**Young's modulus, Debye temperature and Poisson's ratio for a set of crystals of three elements**

Calculations with SevenNet-l3i5 in SevenNet 0.13.0 provide the Young's modulus, Debye temperature and Poisson's ratio of the 12 crystals of three elements shown in the table below.

```
crystal      structure  Young's modulus (GPa)  elastic Debye temperature (K)  Poisson's ratio
Al4CuRh           I422                     61                         283.44            0.415
Co3Ni4Cu          P2/m                    234                         471.14            0.314
TaVO4            I-4m2                    125                         384.26            0.357
Ga3In2P5            C2                     94                         344.13            0.251
NbAlO4            Cmmm                    265                         701.64            0.282
Ga2InSb3        Cmc2_1                     41                         180.32            0.291
ReMoO6          P4/nmm                    183                         493.81            0.272
WMoN2             P3m1                    243                         412.31            0.384
Sn5SeS4           C2/m                     58                         232.44            0.327
ZrW2Si2         I4/mmm                    142                         297.52            0.360
TaCoSi    half-Heusler                     91                         246.65            0.413
Fe2SnPb3          Fmm2                     44                         145.13            0.409
```

The Young's modulus ranges from 41 GPa for Ga2InSb3 to 265 GPa for NbAlO4. Crystals with a higher Debye temperature tend, on the whole, to have a higher Young's modulus as well.

One departure concerns ReMoO6 and WMoN2. With a Debye temperature of 493.81 K, ReMoO6 exceeds WMoN2 (412.31 K), while its Young's modulus, at 183 GPa, is lower than that of WMoN2, at 243 GPa. Separating out the 3 crystals that contain oxygen gives a mean Young's modulus of 191 GPa for this group and 112 GPa for the others.